# Calculated effective hole masses for crystals of two elements

This brief covers 10 crystals of two elements. The effective hole masses in the table come from my PBE calculations in GPAW 26.7.0. The geometries come from an earlier relaxation with PBEsol. The mean atomic mass is not a calculated result. It follows directly from the formula.

| crystal | structure | hole mass (mₑ) | mean atomic mass (u) |
|---|---|---|---|
| BN | wurtzite | 0.7 | 12.4 |
| SiO2 | rutile | 1.3 | 20.0 |
| SiC | P6_3mc | 0.6 | 20.0 |
| BeS | wurtzite | 0.6 | 20.5 |
| TiO2 | rutile | 2.9 | 26.6 |
| BeSe | wurtzite | 0.4 | 44.0 |
| MgSe | wurtzite | 0.5 | 51.6 |
| ZnSe | zinc blende | 0.2 | 72.2 |
| PdAs2 | C2/c | 0.2 | 85.4 |
| PbTe | rock salt | 0.1 | 167.4 |

I see a tendency for a larger effective hole mass to go with a lower mean atomic mass. It is not without exceptions. I note an exception in TiO2 and SiC. The effective hole mass is 2.9 mₑ for TiO2 and 0.6 mₑ for SiC, and the mean atomic mass is 26.6 u and 20.0 u, so the mean atomic mass of TiO2 is higher. For effective hole mass, the range runs from 0.1 mₑ for PbTe up to 2.9 mₑ for TiO2.